Using UPET at the PET-OMAD-S level, we obtain the mean nearest-neighbour distance and density for 19 crystals of space group I-42m. The table below summarizes them. The calculations do not produce the mean atomic mass. We obtain it from the formula.

| crystal | mean nearest-neighbour distance (Å) | density (g/cm³) | mean atomic mass (u) |
|---|---|---|---|
| Li3PS4 | 2.192 | 1.96 | 23 |
| Li4TiS4 | 2.341 | 1.89 | 23 |
| ZrTi3O8 | 1.892 | 4.98 | 30 |
| VCu3O4 | 1.854 | 5.64 | 38 |
| Al4As3P | 2.409 | 3.39 | 45 |
| La2MoO6 | 2.056 | 5.14 | 52 |
| La2WO6 | 2.066 | 6.06 | 62 |
| Ga4As3P | 2.397 | 5.04 | 67 |
| In4AsPN2 | 2.309 | 5.98 | 74 |
| In4AsP3 | 2.557 | 4.99 | 78 |
| Al3GaSb4 | 2.655 | 4.57 | 80 |
| Mg2AlAgTe4 | 2.685 | 4.55 | 87 |
| In4As3P | 2.586 | 5.40 | 89 |
| Mg2GaAgTe4 | 2.689 | 4.83 | 92 |
| Au3AsS4 | 2.368 | 7.62 | 99 |
| ZnTl2GeSe4 | 2.606 | 7.11 | 108 |
| NaAg2SbTe4 | 2.801 | 5.27 | 109 |
| ZnAu2SnSe4 | 2.515 | 7.26 | 112 |
| Cu2HgPbTe4 | 2.633 | 7.13 | 131 |

As a rule, though not without exception, the crystals with the larger mean nearest-neighbour distance also show the higher mean atomic mass. One exception concerns Mg2AlAgTe4 and ZnAu2SnSe4: Mg2AlAgTe4 has the larger mean nearest-neighbour distance, 2.685 Å compared with 2.515 Å, but its mean atomic mass, 87 u, is lower than the 112 u of ZnAu2SnSe4. A comparison of Li4TiS4 with La2MoO6 gives one more exception. The mean nearest-neighbour distance is larger for Li4TiS4 (2.341 Å) than for La2MoO6 (2.056 Å), but the mean atomic mass is lower for Li4TiS4 (23 u) than for La2MoO6 (52 u). Consider Al3GaSb4 and Cu2HgPbTe4. Their mean nearest-neighbour distance nearly coincides at 2.655 Å and 2.633 Å, while the mean atomic mass takes the distinct values 80 u and 131 u.